## Computed density of states near the Fermi level, outward shift of the neighbours and defect formation energy for point defects in crystals that contain cobalt

Below are 14 point defects in crystals that contain cobalt with their density of states near the Fermi level, outward shift of the neighbours and defect formation energy, calculated with r2SCAN using the unnamed plane-wave code.

```
crystal,crystal structure,defect,DOS within 0.4 eV of the Fermi level (states/eV per atom),mean outward shift of neighbours (Å),defect formation energy (eV)
ZrCo2Si2,I4/mmm,"Co vacancy, cell of 24 atoms",0.50,-0.22,1.45
TaCo3,Cu3Au type,"Ta vacancy, cell of 31 atoms",0.62,-0.11,1.99
Co3PtSi3Ge,R3,"Co-on-Pt antisite, cell of 32 atoms",0.34,-0.07,-0.55
Al3FeCo4,Im-3m,"Co-on-Al antisite, cell of 32 atoms",0.36,-0.04,0.92
TiCoSi,P-62m,"Ti vacancy, cell of 26 atoms",0.63,-0.03,3.27
CoRuMo2,P4/mmm,"Ru-on-Mo antisite, cell of 32 atoms",0.87,-0.03,-0.07
Ti3Al5Co4,Pm,"Al vacancy (site 2 of 5), cell of 23 atoms",0.65,-0.02,1.93
TiCo6Mo,P-6m2,"Co vacancy (site 1 of 2), cell of 23 atoms",1.01,-0.01,1.93
FeCo8Ni3,P-31m,"Ni-on-Co antisite (next to 8 Co, 1 Fe and 3 Ni), cell of 36 atoms",0.81,-0.01,0.07
Co3PdSi8,Cmmm,"Si vacancy (next to 4 Co and 6 Si), cell of 23 atoms",0.35,0.00,2.62
Al2CoNi,P2_1,"Ni-on-Co antisite, cell of 32 atoms",0.62,0.01,-0.64
TiCoF6,Fm-3m,"F vacancy, cell of 31 atoms",0.38,0.05,3.64
CoNi3SiGe3,Pm,"Si-on-Ni antisite (next to 2 Co, 4 Ge, 2 Ni and 2 Si), cell of 32 atoms",0.35,0.05,2.31
CoTe2,Pnnm,"Te vacancy, cell of 23 atoms",0.65,0.23,1.20
```

The outward shift of the neighbours is largest for the Te vacancy in CoTe2 (0.23 Å) and smallest for the Co vacancy in ZrCo2Si2 (-0.22 Å). The outward shift of the neighbours does not follow the defect formation energy in any clear way. These energies are for neutral defects, taking the pure elements as the source and sink of atoms.